Listed here are 16 crystals of two elements, each with its effective hole mass and electronic permittivity as calculated in Quantum ESPRESSO 7.5 at the PBEsol level.

```
crystal             hole mass (mₑ)  electronic relative permittivity
HfO2 (P4_2/mnm)              2.008                               4.7
ZrO2 (P4_2/mnm)              1.946                               5.1
CdF2 (P6_222)                1.913                               1.8
SnF2 (P2_12_12_1)            1.628                               3.7
RbCl (CsCl type)             1.379                               2.8
SbO2 (C2/c)                  1.269                               5.5
Sc2O3 (P-3m1)                0.792                               5.2
SiC (P3m1)                   0.568                               7.2
SnS2 (I-42d)                 0.550                               6.0
CaS (rock salt)              0.471                               5.2
CaSe (rock salt)             0.377                               5.9
BeSe (zinc blende)           0.351                               6.1
BeTe (wurtzite)              0.348                               7.6
SrTe (rock salt)             0.329                               6.3
CaTe (rock salt)             0.303                               6.9
AlSb (zinc blende)           0.174                              12.0
```

The effective hole mass and the electronic permittivity broadly move in opposite directions here, with a larger effective hole mass typically paired with a lower electronic permittivity. One exception to this is ZrO2, which has a larger effective hole mass than RbCl (1.946 mₑ against 1.379 mₑ), yet its electronic permittivity of 5.1 is higher than the 2.8 of RbCl. Looking at the effective hole mass, the values span from 0.174 mₑ for AlSb to 2.008 mₑ for HfO2.